Films with (11-20) faces that contain nitrogen: density of states near the Fermi level and mean nearest-neighbour distance

For 7 films with (11-20) faces that contain nitrogen, the table gives the density of states near the Fermi level and mean nearest-neighbour distance as calculated with PBE. The calculations were run in SIESTA 5.4.2.

| crystal | crystal structure | film | DOS within 0.2 eV of the Fermi level (states/eV per atom) | mean nearest-neighbour distance (Å) |
|---|---|---|---|---|
| WN(11-20) | WC type | 11.5 Å | 0.50 | 2.155 |
| MoN(11-20) | WC type | 10.1 Å | 0.56 | 2.141 |
| Ca2N(11-20) | R-3m | 3.6 Å | 0.29 | 2.201 |
| Sr2N(11-20) | R-3m | 9.6 Å | 0.30 | 2.442 |
| TaN(11-20) | WC type | 5.8 Å | 0.60 | 2.121 |
| ZnSnN2(11-20) | P-6m2 | 7.4 Å | 0.27 | 2.093 |
| Ti4C3N(11-20) | R-3m | 6.1 Å | 0.47 | 2.012 |

Knowing the density of states near the Fermi level of one of these crystals doesn't tell you much about its mean nearest-neighbour distance. Of all the crystals here, Sr2N(11-20) has the largest mean nearest-neighbour distance (2.442 Å), while Ti4C3N(11-20) has the smallest (2.012 Å).